**Table of degree of spin polarisation near the Fermi level and Fermi velocity, crystals of space group R-3m**

Calculations with PBEsol in VASP gave the degree of spin polarisation near the Fermi level and Fermi velocity shown here. The set covers 6 crystals of space group R-3m. Mean atomic mass is a property of the formula, not an output of the calculations.

```
crystal  degree of spin polarisation (%)  mean atomic mass (u)  mean Fermi velocity (×10⁵ m/s)
CoRu3                              11.55                    91                            4.50
MnW                                10.60                   119                            3.76
FePdO2                             79.55                    49                            1.68
Fe2SeO                             43.20                    52                            2.31
Fe3Pt                              52.71                    91                            3.03
Ni                                 81.06                    59                            2.15
```

A higher Fermi velocity usually goes with a higher mean atomic mass in this table. Not all pairs follow the trend. CoRu3 has a higher Fermi velocity than MnW (4.50 ×10⁵ m/s vs. 3.76 ×10⁵ m/s). Its mean atomic mass is lower, though: 91 u vs. 119 u. Top of the range in Fermi velocity: CoRu3, 4.50 ×10⁵ m/s. Bottom: FePdO2, 1.68 ×10⁵ m/s. Group 1: the 3 crystals that contain iron, mean Fermi velocity 2.34 ×10⁵ m/s. Group 2: all others, mean Fermi velocity 3.47 ×10⁵ m/s.